Below are Young's modulus, bulk modulus and mean nearest-neighbour distance of 9 crystals of three elements. All values come from Stillinger-Weber calculations in LAMMPS.

| crystal | Young's modulus (GPa) | bulk modulus (GPa) | mean nearest-neighbour distance (Å) |
|---|---|---|---|
| Zn5Te4Se (I-4) | 65.2 | 61.82 | 2.5551 |
| HgCdSe2 (P3m1) | 63.9 | 52.58 | 2.6234 |
| Zn6Te5Se (P31m) | 62.4 | 59.71 | 2.5659 |
| Zn3Te2S (C222) | 81.2 | 81.76 | 2.4737 |
| Cd4TeS3 (P-43m) | 84.0 | 55.77 | 2.5785 |
| Zn6Te5Se (P-4m2) | 60.7 | 57.63 | 2.6003 |
| Cd2TeSe (R3m) | 62.3 | 47.44 | 2.6675 |
| Zn7Se2S5 (I-4m2) | 76.0 | 81.99 | 2.3681 |
| Hg2SeS (Pmn2_1) | 57.1 | 59.49 | 2.5613 |

The mean nearest-neighbour distance and the bulk modulus largely run against each other: a larger mean nearest-neighbour distance usually comes with a lower bulk modulus. An exception: the mean nearest-neighbour distance of Zn6Te5Se (P31m) is larger than that of Hg2SeS (2.5659 Å against 2.5613 Å), whereas its bulk modulus is higher (59.71 GPa against 59.49 GPa). Cd2TeSe has the largest mean nearest-neighbour distance in the table, 2.6675 Å. The smallest mean nearest-neighbour distance, 2.3681 Å, belongs to Zn7Se2S5.